# Computed volume per atom, density and formation energy of crystals that contain bismuth

The table holds calculated volume per atom, density and formation energy. It covers 7 crystals that contain bismuth. The method is r2SCAN, and the program is VASP. The mean atomic mass is not a result of the calculations. It follows from the formula.

| crystal | volume per atom (Å³) | density (g/cm³) | mean atomic mass (u) | formation energy (eV/atom) |
|---|---|---|---|---|
| NaHf2BiO6 (Fm-3m) | 13.5 | 8.424 | 68 | -2.779 |
| Cs3Bi (Fm-3m) | 51.5 | 4.897 | 152 | -0.495 |
| Na2Sn5Bi (I4/mmm) | 26.8 | 6.579 | 106 | -0.064 |
| Ca2TaBiO6 (P2_1/c) | 14.0 | 6.734 | 57 | -2.687 |
| Sr2TaBiO6 (P2_1/c) | 14.9 | 7.357 | 66 | -2.671 |
| TaVBi2O8 (P2/c) | 15.1 | 7.150 | 65 | -2.209 |
| Ba2TaBiO6 (P2_1/c) | 15.7 | 8.024 | 76 | -2.678 |

The density ranges from 4.897 g/cm³ for Cs3Bi to 8.424 g/cm³ for NaHf2BiO6. Where the formation energy is higher, the density is usually lower.

Sr2TaBiO6 and Ca2TaBiO6 run against this tendency. The formation energy of Sr2TaBiO6 is higher, at -2.671 eV/atom against -2.687 eV/atom. Yet its density is higher, at 7.357 g/cm³ against 6.734 g/cm³. In Ca2TaBiO6 6.734 g/cm³, Sr2TaBiO6 7.357 g/cm³, Ba2TaBiO6 8.024 g/cm³, one element goes down its group of the periodic table. The density increases steadily along the series.

These calculations do not show whether each crystal can be made. Some of them exist only on paper.